Calculated bulk modulus, formation energy, minimum optical phonon frequency and volume per atom of crystals that contain phosphorus

For 17 crystals that contain phosphorus, the bulk modulus, formation energy, minimum optical phonon frequency and volume per atom below were calculated with PET-MAD-S 1.6 in UPET.

| crystal | bulk modulus (GPa) | formation energy (eV/atom) | min. optical phonon at Γ (cm⁻¹) | volume per atom (Å³) |
|---|---|---|---|---|
| Ca2AuP (Heusler) | 54 | -1.02 | 80.48 | 22.54 |
| AlGa2AsP2 (Imm2) | 73 | -0.55 | 89.22 | 21.14 |
| In7As3P4 (Cm) | 61 | -0.37 | 47.34 | 26.84 |
| SrCaPBr (P4/mmm) | 42 | -1.70 | 74.45 | 28.53 |
| Ga7As6P (R3) | 65 | -0.45 | 84.07 | 22.42 |
| LiZnPSe4 (I-4) | 28 | -0.63 | 57.61 | 24.95 |
| NbP (I4_1md) | 169 | -1.11 | 177.27 | 15.98 |
| Al3GaInP5 (Imm2) | 77 | -0.61 | 68.75 | 21.44 |
| AlGa2AsP2 (Cm) | 74 | -0.56 | 91.94 | 21.15 |
| GaTlAsP (Pmm2) | 61 | -0.15 | 51.68 | 25.13 |
| Al3In3As5P (Cm) | 63 | -0.49 | 48.19 | 25.09 |
| B8PN7 (Pm) | 322 | -0.97 | 274.50 | 6.56 |
| In4Sb3P (Cm) | 47 | -0.24 | 38.15 | 32.41 |
| NbP (WC type) | 169 | -1.11 | 346.01 | 15.97 |
| Sr2AuP (Heusler) | 47 | -1.03 | 75.18 | 26.37 |
| In5Sb3P2 (R3m) | 49 | -0.24 | 27.11 | 31.06 |
| B5PN4 (R3m) | 293 | -0.84 | 217.42 | 6.85 |

Crystals with a larger volume per atom mostly have a lower bulk modulus. In7As3P4 breaks this tendency: its volume per atom is larger than that of LiZnPSe4 (26.84 Å³ against 24.95 Å³), yet its bulk modulus is higher (61 GPa against 28 GPa). The tendency fails for Al3GaInP5 and AlGa2AsP2 (Imm2) too. With 21.44 Å³ against 21.14 Å³, the volume per atom of Al3GaInP5 is larger, yet its bulk modulus, 77 GPa, is higher than the 73 GPa found for AlGa2AsP2 (Imm2).